Point defects in crystals that contain oxygen: maximum atomic spin moment and gap between filled and empty levels

The table below lists the maximum atomic spin moment and gap between filled and empty levels of 12 point defects in crystals that contain oxygen, all calculated with DD-r2SCANH in the unnamed code. Before these calculations, r2SCAN relaxes the crystal structures.

```
crystal   crystal structure                      defect  max. spin moment of an atom (μB)  gap between filled and empty levels (eV)
MgO               rock salt  Se-doped, cell of 54 atoms                             0.751                                      4.19
BaZrO3               I4/mcm   V-doped, cell of 40 atoms                             0.876                                      3.95
AlBiO3                  R3c  Ti-doped, cell of 40 atoms                             0.784                                      3.34
BaNiO2                 Cmcm  Cu-doped, cell of 32 atoms                             0.668                                      3.09
GeO2                 P3_121  Ni-doped, cell of 27 atoms                             2.243                                      2.72
MoO3                 P2_1/c   P-doped, cell of 32 atoms                             0.595                                      2.47
SnO2                 rutile                    6.25% As                             0.472                                      2.04
LaGaSe2O             Pca2_1  Ge-doped, cell of 40 atoms                             0.178                                      1.19
Ta2O5                  Cmmm                      25% Sn                             0.226                                      0.14
Ag3SeNO3                R3c  Br-doped, cell of 32 atoms                             0.285                                      0.00
SrMoO4               I4_1/a   K-doped, cell of 48 atoms                             0.128                                      0.00
HfO2                 Pca2_1                     6.25% Y                             0.134                                      0.00
```

- The maximum atomic spin moment ranges from 0.128 μB for K-doped SrMoO4 up to 2.243 μB for Ni-doped GeO2.
- Where the maximum atomic spin moment is larger, the gap between filled and empty levels tends to be larger too.
- With a maximum atomic spin moment of 2.243 μB, Ni-doped GeO2 outranks Se-doped MgO at 0.751 μB. Its gap between filled and empty levels, however, comes out smaller: 2.72 eV for Ni-doped GeO2 against 4.19 eV for Se-doped MgO.